**Table of shear modulus, elastic constant C12, density and volume per atom for crystals of two elements**

The following table gathers 11 crystals of two elements, together with their shear modulus, elastic constant C12, density and volume per atom as calculated at the MACE-MPA-0 level in MACE 0.3.16.

| crystal | shear modulus (GPa) | C12 (GPa) | density (g/cm³) | volume per atom (Å³) |
|---|---|---|---|---|
| Pt4Ir (I4/m) | 76.7 | 218 | 21.0 | 15.345 |
| Ta5Co11 (P4mm) | 78.1 | 180 | 12.6 | 12.768 |
| VCo3 (I4/mmm) | 105.8 | 177 | 8.5 | 11.069 |
| RuGe (P2_13) | 87.1 | 137 | 9.9 | 14.628 |
| AlN (wurtzite) | 107.5 | 133 | 3.2 | 10.677 |
| PtSb (NiAs type) | 30.9 | 105 | 12.3 | 21.469 |
| YN (rock salt) | 120.8 | 84 | 5.8 | 14.846 |
| Si7C5 (P3m1) | 92.1 | 74 | 3.0 | 11.826 |
| Si9C5 (R3m) | 68.5 | 71 | 3.0 | 12.364 |
| LaBi3 (Cu3Au type) | 5.4 | 52 | 10.1 | 31.532 |
| K3Sr (Cu3Au type) | 1.8 | 3 | 1.2 | 68.384 |

As for the elastic constant C12, the two ends of the range are marked by Pt4Ir with 218 GPa and by K3Sr with 3 GPa. Crystals with a higher density tend to have a higher elastic constant C12 as well. You can see an exception in LaBi3 and AlN: LaBi3 has the higher density of the two, 10.1 g/cm³ compared with 3.2 g/cm³, and still its elastic constant C12 (52 GPa) is lower than that of AlN (133 GPa). Another counterexample is found in PtSb and VCo3, since PtSb has the higher density of the two (12.3 g/cm³, compared with 8.5 g/cm³ for VCo3) and yet its elastic constant C12, 105 GPa, is lower than the 177 GPa of VCo3.